## Films that contain thorium, computed work function, surface energy and mean nearest-neighbour distance

For 11 films that contain thorium, the work function, surface energy and mean nearest-neighbour distance were calculated in the unnamed plane-wave code with r2SCAN. The results are tabulated here.

| crystal | crystal structure | film | work function (eV) | surface energy (J/m²) | mean nearest-neighbour distance (Å) |
|---|---|---|---|---|---|
| ThBi2(100) | P4/nmm | 9.0 Å | 4.682 | 0.9 | 3.21 |
| ThCu2Si2(100) | I4/mmm | 6.1 Å | 4.229 | 1.7 | 2.50 |
| ThSb2(100) | P4/nmm | 10.9 Å | 4.172 | 1.1 | 3.11 |
| ThRh2Si2(100) | I4/mmm | 8.1 Å | 4.079 | 1.8 | 2.49 |
| ThCd3(0001) | P6_3/mmc | 4.9 Å | 3.913 | 1.0 | 3.07 |
| ThGa4Co(110) | Cmcm | 8.0 Å | 3.747 | 1.4 | 2.52 |
| ThAg2(11-20) | P6/mmm | 7.2 Å | 3.712 | 1.4 | 2.94 |
| ThPb(11-20) | R-3m | 8.7 Å | 3.163 | 0.9 | 3.35 |
| ThReB4(010) | Cmmm | 14.3 Å | 3.114 | 2.4 | 2.03 |
| Th2Ga(100) | I4/mcm | 11.2 Å | 2.800 | 1.5 | 3.06 |
| ThN(001) | rock salt | 12.8 Å | 2.049 | 1.3 | 2.51 |

In this set, the work function is no guide to the mean nearest-neighbour distance. ThCu2Si2(100) and ThSb2(100) have nearly the same work function (4.229 eV and 4.172 eV) but clearly different mean nearest-neighbour distance (2.50 Å and 3.11 Å).